Below are the band gap, volume per atom and density for 13 crystals that contain chlorine. All values are my own calculations, done with PBEsol in Quantum ESPRESSO 7.5.

| crystal | structure | band gap (eV) | volume per atom (Å³) | density (g/cm³) |
|---|---|---|---|---|
| LaTeCl | P4/nmm | 0.4 | 27.439 | 6.09 |
| Zn3NCl3 | Pm-3m | 0.0 | 15.670 | 4.79 |
| Mg3H2Cl4 | I4/mmm | 3.7 | 21.494 | 1.86 |
| Ca2SbCl | P3m1 | 1.3 | 32.985 | 2.99 |
| Na4Cl3F | Pm-3m | 5.0 | 20.189 | 2.23 |
| Mg2MoN2Cl | P-6m2 | 0.0 | 13.032 | 4.42 |
| Ni3NCl3 | Pm-3m | 0.0 | 13.033 | 5.40 |
| NaCu3Ag2Cl6 | P31m | 0.6 | 21.720 | 4.09 |
| SrCl2 | I4_1/amd | 5.5 | 36.368 | 2.41 |
| Cu4Cl2O | I4/mmm | 0.2 | 14.300 | 5.66 |
| Zn2PCl | P-6m2 | 0.0 | 19.746 | 4.15 |
| Ca2BiCl | P3m1 | 0.9 | 34.120 | 3.95 |
| Ba2Zr6BCl17 | I4/m | 1.1 | 25.078 | 3.66 |

I split the table: the 3 crystals that contain nitrogen average 0.0 eV in band gap, the remaining ones 1.9 eV. On the whole, the band gap is smaller where the density is higher. I note LaTeCl against Mg2MoN2Cl as an exception: the density is 6.09 g/cm³ vs. 4.42 g/cm³, so the density of LaTeCl is higher, while its band gap, 0.4 eV, is larger than the 0.0 eV I get for Mg2MoN2Cl.